**Computed distance to the site's neighbours, maximum atomic spin moment and maximum gap near the Fermi level of point defects in crystals that contain sodium**

Below are the distance to the site's neighbours, maximum atomic spin moment and maximum gap near the Fermi level of 13 point defects in crystals that contain sodium. These were computed, not measured. We used PBEsol as run in the unnamed code.

```
crystal    crystal structure                                                               defect  mean distance to neighbours (Å)  max. spin moment of an atom (μB)  max. gap near the Fermi level (eV)
KNaTa2O6              P4/mmm                                            N-doped, cell of 40 atoms                           2.0191                              0.52                               1.224
PaNa3F8               I4/mmm                                           Cd-doped, cell of 24 atoms                           2.3319                              0.40                               4.747
NaV3O8                P2_1/m                                                             8.33% Hf                           2.0180                              0.38                               1.465
Na2SO4                  Fddd                                            N-doped, cell of 28 atoms                           1.5541                              0.41                               3.667
Na3VO4                 I-42m  Sn-doped, +2.4% biaxial strain in the (001) plane, cell of 32 atoms                           1.9632                              0.16                               3.391
NaMgBO3                 C2/c                                           Pb-doped, cell of 36 atoms                           2.6348                              0.15                               2.192
Na4SeSO8                F222                                           Cl-doped, cell of 28 atoms                           2.6816                              0.22                               2.765
NaCrSe2                 R-3m                                           Sb-doped, cell of 28 atoms                           2.6627                              2.78                               0.465
Na4TiP2O9               Cmme                                           Mg-doped, cell of 32 atoms                           2.1064                              0.38                               3.573
NaLi4F5               I4/mmm                                           Cd-doped, cell of 50 atoms                           2.3652                              0.14                               4.913
NaTi2BiO6                 R3                                           In-doped, cell of 40 atoms                           2.0914                              0.15                               2.375
Na3SbSe4               I-43m                                            P-doped, cell of 32 atoms                           2.4306                              0.31                               0.439
NaF                rock salt                                           Co-doped, cell of 32 atoms                           2.2539                              1.87                               4.535
```

In these crystals, the maximum gap near the Fermi level did not follow the distance to the site's neighbours in any clear way. Compare Cl-doped Na4SeSO8 with Sb-doped NaCrSe2. Their distance to the site's neighbours values were close, 2.6816 Å and 2.6627 Å. Their maximum gap near the Fermi level values, 2.765 eV and 0.465 eV, were clearly apart.